# A table of calculated density, density of states near the Fermi level and mean nearest-neighbour distance for crystals that contain germanium

The table lists the density, density of states near the Fermi level and mean nearest-neighbour distance of 7 crystals that contain germanium, calculated with PW91 in SIESTA.

| crystal | density (g/cm³) | DOS within 0.2 eV of the Fermi level (states/eV per atom) | mean nearest-neighbour distance (Å) |
|---|---|---|---|
| SiGe2Pb3 (P3m1) | 6.61 | 0.2 | 2.773 |
| HfCoSi2Ge2 (R3m) | 7.29 | 0.3 | 2.420 |
| ZrCoSi2Ge2 (R3m) | 5.77 | 0.3 | 2.425 |
| TaCoSi2Ge2 (R3m) | 7.61 | 0.4 | 2.404 |
| LuIn2Ge (P4/mmm) | 8.64 | 0.4 | 3.066 |
| Ta2SiGe (Pmmm) | 11.59 | 0.4 | 2.631 |
| Ir2SiGe (Pmn2_1) | 13.11 | 0.5 | 2.476 |

The largest mean nearest-neighbour distance in the table was found for LuIn2Ge, at 3.066 Å, and the smallest for TaCoSi2Ge2, at 2.404 Å. The values gave no indication of a clear link between the mean nearest-neighbour distance and the density.